## A table of volume per atom and band gap for crystals of space group Fm-3m that contain chlorine

We report the volume per atom and band gap of 10 crystals of space group Fm-3m that contain chlorine, calculated at the PBEsol level with VASP 6.6.1. In general, PBEsol underestimates band gaps relative to measurement.

| crystal | volume per atom (Å³) | band gap (eV) |
|---|---|---|
| Li3WCl6 | 21.942 | 0.0 |
| Cs2NaVCl6 | 26.753 | 0.0 |
| K3InCl6 | 31.373 | 3.7 |
| Cs2GaAgCl6 | 26.055 | 0.7 |
| K3SbCl6 | 33.767 | 3.3 |
| Cs2GaAuCl6 | 26.044 | 0.0 |
| Cs2GaCuCl6 | 24.118 | 0.0 |
| Cs2LiLaCl6 | 29.643 | 4.8 |
| LiTlCl3 | 32.299 | 0.5 |
| Cs2CdPbCl6 | 31.632 | 2.3 |

Among all entries, K3SbCl6 has the largest volume per atom at 33.767 Å³, while Li3WCl6 has the smallest at 21.942 Å³. In general, band gap and volume per atom rise together in this set. For Cs2LiLaCl6 and LiTlCl3, the trend is reversed: 4.8 eV against 0.5 eV in band gap, but 29.643 Å³ against 32.299 Å³ in volume per atom, so the volume per atom of Cs2LiLaCl6 is smaller.